Computed transverse speed of sound and maximum zone-centre phonon frequency without LO shift for crystals that contain phosphorus

Listed below are 10 crystals that contain phosphorus with their transverse speed of sound and maximum zone-centre phonon frequency without LO shift, each worked out in UPET 0.3.1 with PET-OMat-S.

```
crystal,structure,transverse speed of sound (km/s),"max. phonon at Γ, no LO shift (cm⁻¹)"
Ru2P,antifluorite,2.466,353
Al2In2BiP3,Amm2,2.531,403
Ga4SbAs2P,Cm,2.735,330
AlIn7P8,P-42m,2.745,395
GaIn2P3,P3m1,2.791,345
Ga2InAsP2,P3m1,2.859,348
Al4As3P,P3m1,3.539,423
MnCoP2,Pmn2_1,4.103,426
Nb2V2Si4As3P,I4mm,4.202,485
AlB5P2N4,Cm,5.056,1350
```

On the whole, crystals with a higher transverse speed of sound also have a higher maximum zone-centre phonon frequency without LO shift, though not every pair follows this. GaIn2P3 goes against this: its transverse speed of sound is higher than that of Al2In2BiP3 (2.791 km/s against 2.531 km/s), yet its maximum zone-centre phonon frequency without LO shift is lower (345 cm⁻¹ against 403 cm⁻¹). The mean transverse speed of sound is 2.732 km/s among the 4 crystals that contain indium, compared with 3.683 km/s among the rest. A calculation of this kind cannot tell us whether a crystal can be made, and some of the crystals listed here exist only on paper.